Computed effective electron mass and band gap of crystals that contain barium

The effective electron mass and band gap shown in the table for 6 crystals that contain barium are not measured but computed, using r2SCAN+D3(BJ) as implemented in VASP.

```
crystal           electron mass (mₑ)  band gap (eV)
BaO (P4/nmm)                     0.8            4.0
Ba2PbO4 (Pbam)                   0.5            1.6
BaCuSF (P4/nmm)                  0.5            1.9
Ba3PbO4 (Amm2)                   1.0            2.2
BaCuTeF (P4/nmm)                 0.3            1.2
BaSrTl4O4 (P2/m)                 0.3            1.7
```

A general trend links the two properties, in that a larger band gap usually comes with a larger effective electron mass. BaO and Ba3PbO4 run against this tendency. BaO has the larger band gap (4.0 eV against 2.2 eV), while its effective electron mass of 0.8 mₑ is smaller than the 1.0 mₑ of Ba3PbO4.